## Calculated effective hole mass, band gap and effective electron mass of crystals that contain oxygen

For 7 crystals that contain oxygen, the effective hole mass, band gap and effective electron mass were calculated with mBJ in VASP and are given in the table. All crystal structures had previously been relaxed using PBEsol.

<table>
<tr><th>crystal</th><th>hole mass (mₑ)</th><th>band gap (eV)</th><th>electron mass (mₑ)</th></tr>
<tr><td>SrLi2SiO4 (P3_121)</td><td>4.2</td><td>7.2</td><td>0.70</td></tr>
<tr><td>Cd2SeSO8 (Amm2)</td><td>2.0</td><td>5.1</td><td>0.59</td></tr>
<tr><td>NbInSiGeO8 (I-4m2)</td><td>1.8</td><td>3.8</td><td>2.44</td></tr>
<tr><td>MgScGaO4 (R3m)</td><td>1.7</td><td>5.3</td><td>0.56</td></tr>
<tr><td>HfHgCO (P3m1)</td><td>1.4</td><td>1.3</td><td>0.44</td></tr>
<tr><td>ZrSO (P2_13)</td><td>0.7</td><td>3.2</td><td>1.06</td></tr>
<tr><td>Sr2NbBiO6 (I4/m)</td><td>0.4</td><td>2.7</td><td>0.67</td></tr>
</table>

The values of band gap span from 7.2 eV for SrLi2SiO4 down to 1.3 eV for HfHgCO. In general, the effective hole mass is larger where the band gap is larger. The tendency does not hold for MgScGaO4 and Cd2SeSO8. Although MgScGaO4 has a larger band gap, 5.3 eV against 5.1 eV, its effective hole mass of 1.7 mₑ is smaller than the 2.0 mₑ of Cd2SeSO8.